**Density and mean nearest-neighbour distance of crystals that contain iron**

We calculate the density and mean nearest-neighbour distance of 10 crystals that contain iron with rigid-ion Morse, running LAMMPS, and collect the results in this table. The mean atomic mass column needs only the formula of each crystal, not a calculation.

```
crystal     structure  mean atomic mass (u)  density (g/cm³)  mean nearest-neighbour distance (Å)
BaZrFe2O6      P4/mmm                    44              6.3                               2.0696
Fe2O3            R-3c                    32              5.6                               1.9099
Fe2CoO4        spinel                    34              5.4                               1.9674
CrFeO3            R-3                    31              5.4                               1.9222
CrFeO3            R32                    31              5.4                               1.9276
Sr3Fe2O6       I4/mmm                    43              5.1                               2.0969
MgFe4NiO8         R3m                    31              5.1                               1.9266
CaFe2O4          Cmcm                    31              5.0                               2.0201
Li4CrFe3O8       P2/m                    23              4.5                               2.0207
TiFe2O5          Cmcm                    30              4.5                               1.8730
```

A higher density generally goes with a higher mean atomic mass in this table. Compare CrFeO3 (R-3) with Sr3Fe2O6: CrFeO3 (R-3) has a higher density (5.4 g/cm³ against 5.1 g/cm³), and still its mean atomic mass is lower (31 u against 43 u). Although its atoms are heavier, Sr3Fe2O6 is less dense than CrFeO3 (R-3), because each atom takes up more room: 13.946 Å³ against 9.668 Å³.